This table holds calculated maximum shift of a host atom and gap between filled and empty levels for 8 point defects in crystals that contain sulfur. I ran the calculations in the unnamed plane-wave code at the PBE+D3(BJ) level.

| crystal | crystal structure | defect | max. shift of a host atom (Å) | gap between filled and empty levels (eV) |
|---|---|---|---|---|
| Mo3TeSeS4 | Cm | Se-on-S antisite (site 2 of 4), cell of 27 atoms | 0.0 | 0.68 |
| Mo4TeSe4S3 | Pm | Te-on-Se antisite (site 1 of 4), cell of 24 atoms | 0.1 | 0.47 |
| Hf2Se3S | P3m1 | S-on-Se antisite (site 3 of 3), cell of 24 atoms | 0.0 | 0.39 |
| WS2 | P6_3/mmc | S vacancy, +2.4% biaxial strain in the (0001) plane, cell of 23 atoms | 0.0 | 0.19 |
| Bi3Te2S | P-3m1 | S-on-Bi antisite (next to 3 S), cell of 36 atoms | 0.4 | 0.00 |
| HfSn3S8 | Cm | Hf interstitial, cell of 49 atoms | 3.6 | 0.00 |
| ZrHfSn4Se4S8 | Cm | Sn interstitial, cell of 37 atoms | 0.3 | 0.00 |
| ZrHf2S6 | C2/m | H interstitial, cell of 28 atoms | 0.1 | 0.00 |

I find that a larger gap between filled and empty levels usually goes with a smaller maximum shift of a host atom here. I note the Te-on-Se antisite in Mo4TeSe4S3 and the S vacancy in WS2 as one departure from the rule. The gap between filled and empty levels of the Te-on-Se antisite in Mo4TeSe4S3 (0.47 eV) is larger than that of the S vacancy in WS2 (0.19 eV), and still its maximum shift of a host atom, 0.1 Å, is larger than 0.0 Å.